Calculations with GFN1-xTB in tblite provide the volume per atom and density of the 13 crystals of space group I4/mmm gathered in the table below. Unlike the other columns, the mean atomic mass requires no calculation of this kind, since it is fixed by the formula alone.

| crystal | volume per atom (Å³) | mean atomic mass (u) | density (g/cm³) |
|---|---|---|---|
| Cu5Cl4F | 16.92 | 47.85 | 4.697 |
| Ag5Cl4F | 21.95 | 70.01 | 5.298 |
| Ti5C2N3 | 9.46 | 30.54 | 5.359 |
| Ag5Br4F | 24.58 | 87.80 | 5.930 |
| ZrTi4N5 | 9.37 | 35.27 | 6.252 |
| Ag5I4F | 28.07 | 106.59 | 6.307 |
| Nb7V | 17.66 | 87.66 | 8.245 |
| ZnPb4Se5 | 25.53 | 128.90 | 8.383 |
| CdPb4Se5 | 25.94 | 133.61 | 8.552 |
| TiPd7 | 15.42 | 99.10 | 10.674 |
| Rh | 14.54 | 102.91 | 11.752 |
| LiPt8 | 15.60 | 174.18 | 18.540 |
| Ir | 15.54 | 192.22 | 20.539 |

The highest density in the table belongs to Ir and the lowest to Cu5Cl4F, the two values being 20.539 g/cm³ and 4.697 g/cm³. The mean atomic mass and the density tend to go together: where the mean atomic mass is higher, the density is mostly higher as well.

Compare Cu5Cl4F and Ti5C2N3. Although the mean atomic mass of Cu5Cl4F is higher (47.85 u against 30.54 u), its density (4.697 g/cm³) is lower than the 5.359 g/cm³ of Ti5C2N3. That Cu5Cl4F is less dense than Ti5C2N3 despite its heavier atoms follows from the room those atoms occupy. The volume per atom is 16.92 Å³ for Cu5Cl4F, compared with 9.46 Å³ for Ti5C2N3, and because density equals mean atomic mass over volume per atom, this is the whole reason. Another departure occurs between Ag5Cl4F and ZrTi4N5. Here Ag5Cl4F combines the higher mean atomic mass, 70.01 u as against 35.27 u, with a density of 5.298 g/cm³ that is lower than that of ZrTi4N5 (6.252 g/cm³). The comparison between Ag5Cl4F and ZrTi4N5 shows that heavier atoms do not by themselves mean a higher density. Each atom in Ag5Cl4F occupies 21.95 Å³, in ZrTi4N5 only 9.37 Å³, and since density is mean atomic mass divided by volume per atom, this larger volume makes Ag5Cl4F the less dense of the two. The density increases throughout the series Ag5Cl4F 5.298 g/cm³, Ag5Br4F 5.930 g/cm³, Ag5I4F 6.307 g/cm³, in which one element descends its group of the periodic table. Grouping the crystals shows a mean density of 5.558 g/cm³ for the 4 that contain fluorine, set against 10.922 g/cm³ for all the others.